## Crystals of three elements: elastic constant C12, density and elastic constant C13

The table below lists the elastic constant C12, density and elastic constant C13 of 9 crystals of three elements, all calculated with SevenNet-l3i5 in SevenNet.

| crystal | structure | C12 (GPa) | density (g/cm³) | C13 (GPa) |
|---|---|---|---|---|
| LaCo2C2 | I4/mmm | 84 | 7.431 | 72 |
| Lu2YF9 | P-3m1 | 57 | 5.914 | 26 |
| Ga5As2P3 | R3m | 45 | 4.491 | 34 |
| Fe2Ag3Pd3 | P4mm | 101 | 10.123 | 107 |
| TaSi2C3 | P3m1 | 131 | 6.460 | 132 |
| Cu9AuSn2 | P3m1 | 94 | 9.317 | 66 |
| CrAl10W | P312 | 97 | 4.602 | 88 |
| SnSiO4 | P-42_1m | 138 | 5.731 | 159 |
| HgPbSe2 | P3m1 | 24 | 6.631 | 28 |

The elastic constant C13 and the elastic constant C12 broadly move together here. Where the elastic constant C13 is higher, the elastic constant C12 is mostly higher too. An example that breaks the trend is LaCo2C2, which has a higher elastic constant C13 than Cu9AuSn2 (72 GPa and 66 GPa) but an elastic constant C12 that is lower (84 GPa and 94 GPa).